This table holds densities of states near the Fermi level of 8 crystals of space group P-62m. None of it is measured. I calculated everything with PBEsol in VASP. The geometries come from an earlier PBE relaxation. The mean atomic mass column comes straight from the formula.

| crystal | mean atomic mass (u) | DOS within 0.2 eV of the Fermi level (states/eV per atom) |
|---|---|---|
| Hf3P2S3 | 86.70 | 0.154 |
| Pt2Ge | 154.26 | 0.224 |
| ZrRuSi | 73.46 | 0.464 |
| PdWGe | 120.96 | 0.703 |
| FeReAs | 105.66 | 0.724 |
| TaPdGe | 120.00 | 0.821 |
| Zr6FeTe2 | 95.38 | 0.834 |
| PdMoGe | 91.67 | 0.873 |

There is no obvious link between the mean atomic mass and the density of states near the Fermi level in these data. The density of states near the Fermi level is highest for PdMoGe, with 0.873 states/eV per atom, and lowest for Hf3P2S3, with 0.154 states/eV per atom.